For 9 oxygen interstitials, we calculated the defect formation energy and gap between filled and empty levels with LDA, using the unnamed plane-wave code, and the results are collected in the table below.

| crystal | crystal structure | defect | defect formation energy (eV) | gap between filled and empty levels (eV) |
|---|---|---|---|---|
| K2TaNbO6 | P4/mmm | O interstitial, cell of 31 atoms | 4.4 | 0.3 |
| SiO2 | P3_221 | O interstitial, cell of 28 atoms | 1.8 | 4.9 |
| ZnBe5O6 | Cm | O interstitial, cell of 37 atoms | 1.8 | 4.6 |
| Li2SiO3 | Cmc2_1 | O interstitial, cell of 49 atoms | 1.6 | 4.1 |
| BaTiO3 | Amm2 | O interstitial, +2.4% biaxial strain in the (001) plane, cell of 31 atoms | 1.4 | 2.0 |
| LiNbO2 | P6_3/mmc | O interstitial, cell of 33 atoms | 1.3 | 1.2 |
| YInCdO4 | R3m | O interstitial, cell of 29 atoms | 0.1 | 1.1 |
| La2I3Cl3 | Amm2 | O interstitial, cell of 25 atoms | -0.8 | 1.6 |
| CsCaH3 | R-3m | O interstitial, −1% biaxial strain in the (111) plane, cell of 46 atoms | -4.2 | 2.6 |

No clear connection between the defect formation energy and the gap between filled and empty levels emerges from these values. Of all the entries, the O interstitial in K2TaNbO6 reaches the highest defect formation energy, 4.4 eV, whereas the O interstitial in CsCaH3 shows the lowest, -4.2 eV.

The defects are neutral, and their energies refer to atoms exchanged with the pure elements.